The table lists 6 crystals that contain cadmium with their Debye temperature, shear modulus and density of states near the Fermi level. Every value comes from my rev-vdW-DF2 calculations in VASP.

```json
[
  {"crystal": "CdO", "structure": "rock salt", "elastic Debye temperature (K)": 347, "shear modulus (GPa)": 48.28, "DOS within 0.2 eV of the Fermi level (states/eV per atom)": 0.3},
  {"crystal": "CdFeO2", "structure": "P4/mmm", "elastic Debye temperature (K)": 371, "shear modulus (GPa)": 45.06, "DOS within 0.2 eV of the Fermi level (states/eV per atom)": 0.6},
  {"crystal": "CdSe", "structure": "rock salt", "elastic Debye temperature (K)": 242, "shear modulus (GPa)": 29.43, "DOS within 0.2 eV of the Fermi level (states/eV per atom)": 0.3},
  {"crystal": "Cd2TeSe", "structure": "P4/mmm", "elastic Debye temperature (K)": 214, "shear modulus (GPa)": 25.09, "DOS within 0.2 eV of the Fermi level (states/eV per atom)": 0.3},
  {"crystal": "Cd3Te2Se", "structure": "P-3m1", "elastic Debye temperature (K)": 199, "shear modulus (GPa)": 22.25, "DOS within 0.2 eV of the Fermi level (states/eV per atom)": 0.4},
  {"crystal": "CdSe", "structure": "NiAs type", "elastic Debye temperature (K)": 157, "shear modulus (GPa)": 12.06, "DOS within 0.2 eV of the Fermi level (states/eV per atom)": 0.1}
]
```

I get the highest shear modulus for CdO (48.28 GPa) and the lowest shear modulus for CdSe (NiAs type) (12.06 GPa). Where the shear modulus is higher, the Debye temperature is mostly higher as well. An exception I noticed is CdO: its shear modulus of 48.28 GPa is above the 45.06 GPa of CdFeO2, but its Debye temperature, 347 K, is lower than the 371 K I get for CdFeO2.